Using VASP 6.6.1 at the r2SCAN level, we computed the net spin moments per atom of 8 crystals of two elements. The table collects these results. We did not relax the structures again, since they had already been relaxed with PBE. The mean atomic mass in the table is not a result of the calculations. It follows from the formula alone.

```
crystal	mean atomic mass (u)	net moment per atom (μB)
FePb (P2_13)	132	1.4
Co3Ir (P-6m2)	92	1.5
Fe2As (P4/nmm)	62	1.7
VO2 (Pnma)	28	0.3
Mn2N (Pbcn)	41	1.7
LaNi5 (P6/mmm)	72	0.3
FeO (P4_2/mmc)	36	1.1
MnZn (CsCl type)	60	0.0
```

For these crystals, the mean atomic mass and the net spin moment per atom appear to vary independently of each other. Averaged over the 3 crystals that contain iron, the net spin moment per atom is 1.4 μB. For the remaining crystals the average is 0.8 μB.